### Volume per atom, density and effective electron mass for a set of crystals of space group Pmm2

The table lists the volume per atom, density and effective electron mass of 12 crystals of space group Pmm2, calculated with PBEsol in VASP.

```
crystal       volume per atom (Å³)  density (g/cm³)  electron mass (mₑ)
KTi2BiO6                      12.6            5.776                1.22
LiZr2BiO6                     14.0            5.859                1.14
CaHfSnPbO6                    13.6            7.797                0.61
RbLiTa2O6                     12.8            7.160                0.46
Cs2Pb2I3Br3                   44.8            4.821                0.35
BaSr3Sn4O12                   13.5            6.549                0.33
Zn2Cd2GeSnO8                  12.3            6.497                0.16
MgZnTeSe                      27.3            4.505                0.13
Zn3HgSe2S2                    22.2            5.773                0.08
ZnCdTeSe                      28.0            5.697                0.06
Ga3InAs2P2                    22.6            4.917                0.05
Ga3AlAs4                      22.7            4.889                0.05
```

There is a tendency for the volume per atom to be smaller where the density is higher. CaHfSnPbO6 and KTi2BiO6 run against this tendency. CaHfSnPbO6 has the higher density of the two (7.797 g/cm³ against 5.776 g/cm³), yet its volume per atom is larger (13.6 Å³ against 12.6 Å³).

For CaHfSnPbO6, the mean atomic mass is 64.05 u. For KTi2BiO6, it is 43.98 u. This difference explains why CaHfSnPbO6 is the denser crystal although its volume per atom is larger. Density is the mean atomic mass divided by the volume per atom. Of all crystals listed, CaHfSnPbO6 has the highest density (7.797 g/cm³), while MgZnTeSe has the lowest density (4.505 g/cm³). Averaged over the 6 crystals that contain oxygen, the density is 6.606 g/cm³, against 5.100 g/cm³ for the rest.